Here are the calculated Drude plasma energy, mean nearest-neighbour distance and basal-plane product of resistivity and mean free path of 9 crystals of three elements. Method: r2SCAN+rVV10, run in the unnamed code.

| crystal | structure | Drude plasma energy (eV) | mean nearest-neighbour distance (Å) | basal-plane product of resistivity and mean free path (×10⁻¹⁶ Ω m²) |
|---|---|---|---|---|
| AuRhSn2 | P-3m1 | 6.970 | 2.7015 | 8.4 |
| AlCuPt2 | P4/mmm | 4.359 | 2.6351 | 23.8 |
| NiAuSn2 | P-3m1 | 6.523 | 2.6239 | 9.2 |
| AlCuPd2 | P4/mmm | 4.950 | 2.6176 | 21.9 |
| NbAlRh2 | P4/mmm | 6.406 | 2.6164 | 8.3 |
| AlRh2Mo | P4/mmm | 5.290 | 2.5974 | 12.7 |
| Al3Ni2Rh | P-3m1 | 6.314 | 2.4998 | 8.3 |
| AlNi2Cu | P4/mmm | 4.046 | 2.4709 | 23.4 |
| Al3CoNi2 | P-3m1 | 5.683 | 2.4457 | 7.9 |

Of all crystals here, AlCuPt2 has the largest basal-plane product of resistivity and mean free path (23.8 ×10⁻¹⁶ Ω m²) and Al3CoNi2 the smallest basal-plane product of resistivity and mean free path (7.9 ×10⁻¹⁶ Ω m²). In most cases, the crystal with the larger basal-plane product of resistivity and mean free path has the lower Drude plasma energy. AuRhSn2 is an exception. Its basal-plane product of resistivity and mean free path is larger than that of Al3CoNi2 (8.4 ×10⁻¹⁶ Ω m² against 7.9 ×10⁻¹⁶ Ω m²), but its Drude plasma energy is higher (6.970 eV against 5.683 eV). The mean basal-plane product of resistivity and mean free path is 23.0 ×10⁻¹⁶ Ω m² for the 3 crystals that contain copper and 9.1 ×10⁻¹⁶ Ω m² for the rest.